For 10 crystals that contain gallium, the minimum optical phonon frequency and transverse speed of sound were calculated with PET-MAD-S 1.6+D3(BJ). The program used was UPET. The table below shows the results.

| crystal | min. optical phonon at Γ (cm⁻¹) | transverse speed of sound (km/s) |
|---|---|---|
| Ga3In3Sb2P4 (Cm) | 47.5 | 2.6 |
| Ga3SbAsP (P3m1) | 52.1 | 2.7 |
| Sc4GaN5 (C2/m) | 118.1 | 5.5 |
| Al5GaN6 (P31m) | 212.6 | 5.7 |
| Sc4GaN5 (R3m) | 66.1 | 3.6 |
| GaP (wurtzite) | 81.0 | 3.5 |
| Al4GaAs5 (Cm) | 77.3 | 3.1 |
| AlGaInSb3 (P3m1) | 35.0 | 2.2 |
| AlGa3Bi2As2 (Cm) | 41.5 | 2.3 |
| GaRu2P (P2_1) | 122.6 | 2.9 |

When the crystals are compared by transverse speed of sound, those with a higher transverse speed of sound mostly also have a higher minimum optical phonon frequency. The tendency does not hold for Sc4GaN5 (R3m) and GaRu2P. For Sc4GaN5 (R3m), the transverse speed of sound is 3.6 km/s and the minimum optical phonon frequency is 66.1 cm⁻¹. For GaRu2P, they are 2.9 km/s and 122.6 cm⁻¹. So Sc4GaN5 (R3m) has the higher transverse speed of sound but the lower minimum optical phonon frequency. Averaged over the 3 crystals that contain nitrogen, the minimum optical phonon frequency is 132.3 cm⁻¹. Averaged over the rest, it is 65.3 cm⁻¹. The highest minimum optical phonon frequency in the table belongs to Al5GaN6 (212.6 cm⁻¹), and the lowest to AlGaInSb3 (35.0 cm⁻¹).